The following table contains calculated values of band gap and volume per atom for 6 crystals of the CdI2 type that contain sulfur. The calculations were carried out in VASP 6.6.1 with rVV10.

```
crystal  band gap (eV)  volume per atom (Å³)
SiS2             1.306                18.616
SnS2             1.002                23.545
HfS2             0.997                22.657
ZrS2             0.807                23.064
PtS2             0.321                19.119
NbS2             0.000                19.858
```

From these values, no clear connection between volume per atom and band gap can be drawn. The smallest volume per atom in this set, 18.616 Å³, belongs to SiS2, and the largest volume per atom, 23.545 Å³, belongs to SnS2.